# Mean nearest-neighbour distance, ionisation energy, minimum direct gap and electron affinity computed for films that contain bismuth

This file covers 10 films that contain bismuth. Their mean nearest-neighbour distance, ionisation energy, minimum direct gap and electron affinity are results of calculations with PBEsol in GPAW 26.7.0, not measured values.

| crystal | crystal structure | film | mean nearest-neighbour distance (Å) | ionisation energy (eV) | minimum direct gap (eV) | electron affinity (eV) |
|---|---|---|---|---|---|---|
| CsNa2Bi(110) | Heusler | 11.5 Å | 3.323 | 2.486 | 0.2 | 2.3 |
| Na3Bi(10-10) | P6_3/mmc | 4.7 Å | 2.911 | 2.760 | 0.2 | 2.5 |
| NaBiS2(11-20) | R-3m | 12.0 Å | 2.661 | 4.791 | 1.6 | 3.2 |
| Bi2SO2(100) | I4/mmm | 7.6 Å | 2.279 | 4.978 | 1.7 | 3.4 |
| KBiS2(11-20) | R-3m | 6.1 Å | 2.841 | 4.238 | 0.8 | 3.4 |
| SrZrBi2(11-20) | R-3m | 4.3 Å | 2.994 | 4.182 | 0.7 | 3.5 |
| In3BiSb2(10-10) | – | 12 Å, Bi at the surface | 2.817 | 4.156 | 0.4 | 3.8 |
| Al3BiAs2(100) | I-4m2 | 8.3 Å | 2.498 | 4.618 | 0.8 | 4.2 |
| BiSb(11-20) | R3m | 13.3 Å | 2.979 | 4.449 | 0.3 | 4.3 |
| NbBiTe4(100) | Pmn2_1 | 7.6 Å | 2.708 | 4.838 | 0.4 | 4.5 |

As a tendency, the ionisation energy is lower for crystals whose mean nearest-neighbour distance is larger. One case that departs from this is BiSb(11-20), whose mean nearest-neighbour distance of 2.979 Å exceeds the 2.817 Å of In3BiSb2(10-10), while its ionisation energy of 4.449 eV is higher than the 4.156 eV of In3BiSb2(10-10). CsNa2Bi(110) shows the largest mean nearest-neighbour distance in the set, 3.323 Å, while Bi2SO2(100) shows the smallest, 2.279 Å.